The table lists volume per atom, maximum zone-centre phonon frequency without LO shift and formation energy for 14 crystals that contain zinc, calculated with PET-OMat-S in UPET 0.3.1.

```
crystal,structure,volume per atom (Å³),"max. phonon at Γ, no LO shift (cm⁻¹)",formation energy (eV/atom)
Zn5Hg3Te8,P3m1,32.22,179,-0.337
Zn4Hg2Te4SeS,C2,29.18,239,-0.391
ZnCdAs4,F222,24.45,245,-0.063
SrZnGaPt,R3m,23.21,193,-0.631
Zn5TeSeS3,Imm2,22.60,301,-0.695
GdZnHgPt,F-43m,20.59,123,-0.521
Zr2HfZn,Heusler,20.46,160,0.038
NaScZn4As4,P2/m,20.12,221,-0.473
ZnFeCo4S8,F-43m,15.62,391,-0.452
ZnCo,P6/mmm,14.52,298,0.083
ZnBe2Al2Pd,Pm,14.50,569,-0.025
Li6Zn2Ir6GeSn,Fmm2,14.04,470,-0.256
ZnBe2Al2Ni,Pm,13.25,583,-0.009
MnZnAlCu,P4mm,13.19,319,-0.157
```

ZnBe2Al2Ni has the highest maximum zone-centre phonon frequency without LO shift, at 583 cm⁻¹. GdZnHgPt has the lowest, at 123 cm⁻¹. A larger volume per atom mostly goes with a lower maximum zone-centre phonon frequency without LO shift in this table. Compared with GdZnHgPt, Zn4Hg2Te4SeS has a larger volume per atom (29.18 Å³ against 20.59 Å³) but a higher maximum zone-centre phonon frequency without LO shift (239 cm⁻¹ against 123 cm⁻¹), contrary to the tendency. ZnCdAs4 and Zr2HfZn also depart from the tendency. ZnCdAs4 has the larger volume per atom, 24.45 Å³ compared with 20.46 Å³, but its maximum zone-centre phonon frequency without LO shift of 245 cm⁻¹ is higher than the 160 cm⁻¹ of Zr2HfZn. Of the crystals listed, 3 contain aluminium. Their mean maximum zone-centre phonon frequency without LO shift is 490 cm⁻¹, against 256 cm⁻¹ for the others. With almost equal volume per atom values, 14.52 Å³ for ZnCo and 14.50 Å³ for ZnBe2Al2Pd, the two differ clearly in maximum zone-centre phonon frequency without LO shift: 298 cm⁻¹ against 569 cm⁻¹.